Calculated effective electron mass and volume per atom of crystals of space group Pm

Below are the effective electron mass and volume per atom of 12 crystals of space group Pm. These were computed, not measured. We used PBE as run in VASP 6.6.1. PBE usually gives volumes slightly larger than measured. Densities therefore come out slightly too low.

```
crystal	electron mass (mₑ)	volume per atom (Å³)
Al5GaSb3As2P	0.09	26.24
Ga4TeSeS2	0.30	27.12
Y2SiGeO7	0.51	13.66
Cs2LiSbI4Br2	0.20	44.94
Si2GePbO8	0.31	9.97
Hg2Pb2Se3S	0.14	30.17
Cd3HgSeS3	0.06	27.24
BaZn4Pb7S12	0.30	25.08
SiGe3SnPbN8	0.22	13.70
Al6Sb3As2P	0.20	26.19
V3Sb3N8	1.28	17.19
Ba3SrZr4O12	0.57	14.97
```

The largest volume per atom belonged to Cs2LiSbI4Br2. It came to 44.94 Å³. The smallest belonged to Si2GePbO8, at 9.97 Å³. We saw a tendency in the table. Where the volume per atom was larger, the effective electron mass was mostly smaller. The tendency failed for V3Sb3N8 and Si2GePbO8. V3Sb3N8 had a larger volume per atom (17.19 Å³ against 9.97 Å³). But its effective electron mass of 1.28 mₑ was larger than the 0.31 mₑ of Si2GePbO8. The same happened with Cs2LiSbI4Br2 and Al5GaSb3As2P. Cs2LiSbI4Br2 had a larger volume per atom (44.94 Å³ for Cs2LiSbI4Br2, 26.24 Å³ for Al5GaSb3As2P). But its effective electron mass was larger, at 0.20 mₑ compared with 0.09 mₑ. The mean volume per atom was 12.44 Å³ for the 3 crystals that contain germanium. It was 26.57 Å³ for all other crystals.